# Density and mean nearest-neighbour distance of crystals of space group Cmcm, calculated values

Calculations with MACE-MPA-0 in MACE supply the density and mean nearest-neighbour distance of the 15 crystals of space group Cmcm shown below.

```
crystal,density (g/cm³),mean nearest-neighbour distance (Å)
Ti3Sn,6.07,2.900
CsCaYTe3,4.29,3.160
GdYCuO4,6.88,2.131
CaPtO3,7.98,2.105
Ba4BiP,5.35,3.442
ScBiSeO2,6.98,2.351
Al4O5,3.51,1.895
BaZr2PbO6,6.85,2.238
BaZnSO,5.14,2.315
Mg,1.77,3.175
Al6Fe,3.48,2.477
CePtSi2,8.56,2.600
MgTeO4,4.34,1.875
La2PbO4,7.14,2.403
WSiSn,11.22,2.687
```

The density ranges from 1.77 g/cm³ for Mg to 11.22 g/cm³ for WSiSn. Within this set of crystals, the mean nearest-neighbour distance shows no evident dependence on the density.

The present calculations say nothing about whether each of these crystals can be made, and a number of them remain hypothetical.